# Exercise: density and lattice parameter a for crystals of the Cu3Au type

Below are 11 crystals of the Cu3Au type. For each one the density and lattice parameter a were calculated with SevenNet-l3i5, using SevenNet.

```
crystal  density (g/cm³)   a (Å)
ZnCd3                8.0  4.3712
GaPd3               10.6  3.9296
AlPt3               16.8  3.9235
NiPt3               18.3  3.8782
ThTl3               12.4  4.8396
TaCo3               12.3  3.6411
InPt3               17.4  4.0541
GaPt3               17.7  3.9457
Mn3Pd                9.5  3.6237
HfRh3               13.1  3.9534
LaIn3                7.3  4.7950
```

Compare the lattice parameter a with the density. No clear pattern appears. In the series AlPt3 16.8 g/cm³, GaPt3 17.7 g/cm³, InPt3 17.4 g/cm³, one element moves down its group. The density shows no steady rise or fall.